The data set covers 12 films that contain sulfur. For each crystal it gives electron affinity, minimum direct gap and ionisation energy, calculated with LDA using SIESTA 5.4.2. Before these calculations, all structures had been relaxed with r2SCAN.

```
crystal,crystal structure,film,electron affinity (eV),minimum direct gap (eV),ionisation energy (eV)
Mg2SeS(110),P4/mmm,5.3 Å,3.1,2.813,5.8
CsAg3S2(100),C2/m,7.3 Å,3.3,0.956,4.3
SnPb4S5(010),Immm,11.6 Å,3.4,1.117,4.5
Mg3HgSe2S2(11-20),P3m1,6.2 Å,3.7,2.203,5.9
CdHgSeS(11-20),P3m1,4.2 Å,4.0,2.033,6.1
MgCd4Te4S(010),Cm,9.1 Å,4.0,1.678,5.7
CuAsS(010),Pnma,5.6 Å,4.2,0.938,5.1
Ga2SeS(110),Pmn2_1,10.4 Å,4.3,1.428,5.7
Pb4TeSeS2(100),C2/m,14.0 Å,4.3,1.312,5.5
MgS2(11-20),R-3m,21.9 Å,4.3,1.027,5.2
GeSnSeS(11-20),R3m,6.0 Å,4.3,1.235,5.2
ZnCdSeS(010),Pmc2_1,14.1 Å,4.5,1.395,5.9
```

The ionisation energy ranges from 4.3 eV for CsAg3S2(100) to 6.1 eV for CdHgSeS(11-20). A higher ionisation energy tends to go with a larger minimum direct gap. CdHgSeS(11-20) and Mg2SeS(110) are one exception to this. The ionisation energy of CdHgSeS(11-20) is higher (6.1 eV against 5.8 eV). Its minimum direct gap is smaller (2.033 eV against 2.813 eV). ZnCdSeS(010) and MgCd4Te4S(010) are a further exception. ZnCdSeS(010) has the higher ionisation energy, at 5.9 eV against 5.7 eV. Its minimum direct gap is still smaller, at 1.395 eV against 1.678 eV. The 7 crystals that contain selenium have a mean ionisation energy of 5.7 eV. The others have a mean of 5.0 eV.